### Density, mean nearest-neighbour distance and formation energy of crystals of three elements

Using VASP at the PBEsol level, we have calculated the density, mean nearest-neighbour distance and formation energy of 12 crystals of three elements, and the table below sets them side by side.

| crystal | density (g/cm³) | mean nearest-neighbour distance (Å) | formation energy (eV/atom) |
|---|---|---|---|
| PdPtS4 (Pca2_1) | 7.20 | 2.28 | -0.228 |
| Ni2Pt4Si3 (Amm2) | 13.42 | 2.38 | -0.632 |
| CuBiS2 (P3m1) | 6.21 | 2.38 | -0.129 |
| MgCu2Ge (Heusler) | 6.65 | 2.63 | -0.042 |
| BaFe2O4 (P6_322) | 4.81 | 1.96 | -1.881 |
| YGa3N4 (P3m1) | 5.72 | 1.98 | -0.732 |
| Si3SnC4 (Amm2) | 4.47 | 1.92 | 0.094 |
| Ni2HgSn (P-3m1) | 10.78 | 2.60 | -0.122 |
| NaAg3S2 (Ibam) | 5.04 | 2.40 | -0.302 |
| Ba2ClF3 (Pn-3m) | 4.42 | 2.82 | -3.431 |
| SrAl2C2 (P-3m1) | 3.93 | 2.23 | -0.133 |
| Ru6SiGe2 (P-6) | 10.39 | 2.40 | -0.079 |

In the table, Si3SnC4 has the highest formation energy and Ba2ClF3 the lowest, with values of 0.094 eV/atom and -3.431 eV/atom respectively. In this table, the formation energy and the density show no clear relation to each other.